Minimum optical phonon frequency, bulk modulus, volume per atom and shear modulus across crystals of space group C2

The table lists minimum optical phonon frequency, bulk modulus, volume per atom and shear modulus for 18 crystals of space group C2. All values were calculated with PET-OMAD-S in UPET 0.3.1.

\begin{tabular}{lrrrr}
\hline
crystal & min. optical phonon at Γ (cm⁻¹) & bulk modulus (GPa) & volume per atom (Å³) & shear modulus (GPa) \\
\hline
NbW2CN2 & 196.8 & 352.1 & 10.338 & 205.0 \\
YScN2 & 149.1 & 172.1 & 12.746 & 132.4 \\
Sc4AlGaN6 & 148.4 & 212.9 & 10.419 & 133.3 \\
TiNbSi2Ge2 & 140.1 & 140.9 & 14.893 & 104.7 \\
Nb4AsP3 & 129.2 & 173.1 & 15.986 & 88.9 \\
Si2GeO6 & 120.0 & 34.2 & 13.100 & 33.3 \\
Si11Ge & 112.2 & 86.0 & 20.227 & 49.9 \\
ZrTiSi2Ge2 & 110.2 & 120.5 & 15.869 & 83.3 \\
Nb6As5P & 105.0 & 159.5 & 16.936 & 78.0 \\
Hf2SiGe3 & 94.9 & 122.4 & 16.904 & 82.9 \\
Ge3Sn3N8 & 74.8 & 79.9 & 12.976 & 50.0 \\
In2Cu2Se3S & 55.9 & 62.6 & 23.200 & 20.7 \\
Pb3As2O8 & 51.1 & 35.1 & 15.336 & 22.3 \\
Zn4SiSn3As8 & 43.3 & 59.0 & 24.134 & 29.1 \\
CdHgSnSe2S2 & 40.7 & 26.1 & 27.161 & 13.3 \\
V2CuBiO7 & 40.6 & 59.5 & 13.296 & 25.7 \\
Zn4SiPb3As8 & 30.5 & 54.9 & 24.983 & 23.7 \\
CsRbZrI3Br3 & 16.9 & 9.8 & 38.442 & 4.6 \\
\hline
\end{tabular}

Where the volume per atom is larger, the shear modulus is mostly lower. One exception is Nb4AsP3. Its volume per atom is larger than that of Si2GeO6, 15.986 Å³ against 13.100 Å³. Yet its shear modulus is higher, 88.9 GPa against 33.3 GPa.